### Mean nearest-neighbour distance, ionisation energy and minimum direct gap for films with (100) faces

The table lists 14 films with (100) faces. For each, it gives the mean nearest-neighbour distance, ionisation energy and minimum direct gap. The values were calculated with PBEsol in Quantum ESPRESSO.

| crystal | crystal structure | film | mean nearest-neighbour distance (Å) | ionisation energy (eV) | minimum direct gap (eV) |
|---|---|---|---|---|---|
| AlGaO3(100) | C2/m | 11.7 Å | 1.85 | 6.83 | 3.13 |
| LaGaO3(100) | Pnma | 8.3 Å | 2.02 | 6.03 | 2.70 |
| SrCaTi2O6(100) | I-42m | 8.1 Å | 1.98 | 6.21 | 2.49 |
| ScNbO4(100) | Pmn2_1 | 6.8 Å | 1.89 | 6.13 | 2.48 |
| ScGaN2(100) | Pmn2_1 | 10.0 Å | 1.94 | 4.54 | 2.47 |
| ZnCdF4(100) | Cmmm | 13.9 Å | 2.05 | 8.38 | 2.47 |
| ZnCd2SeS2(100) | Imm2 | 6.1 Å | 2.38 | 5.82 | 1.79 |
| TiSnO4(100) | Pmn2_1 | 9.2 Å | 1.89 | 6.39 | 1.48 |
| MgZn3O4(100) | Imm2 | 6.9 Å | 1.93 | 5.43 | 1.35 |
| Cd2HgSe2S(100) | Imm2 | 6.4 Å | 2.55 | 5.54 | 1.13 |
| MgZnCdO3(100) | Imm2 | 8.3 Å | 1.97 | 5.54 | 1.00 |
| SrCu2S2(100) | I4/mmm | 11.2 Å | 2.39 | 3.83 | 0.38 |
| KCdSb(100) | P4/nmm | 7.2 Å | 3.06 | 3.38 | 0.26 |
| K5Sr2As3(100) | I4/mmm | 10.8 Å | 3.22 | 2.52 | 0.23 |

Ionisation energy and minimum direct gap tended to rise together. A higher ionisation energy usually came with a larger minimum direct gap. Compare ZnCdF4(100) with LaGaO3(100). The ionisation energy of ZnCdF4(100) was 8.38 eV, that of LaGaO3(100) was 6.03 eV. The minimum direct gap came to 2.47 eV and 2.70 eV. So the minimum direct gap of ZnCdF4(100) was smaller, against the tendency. The highest ionisation energy belonged to ZnCdF4(100). It came to 8.38 eV. The lowest belonged to K5Sr2As3(100), at 2.52 eV.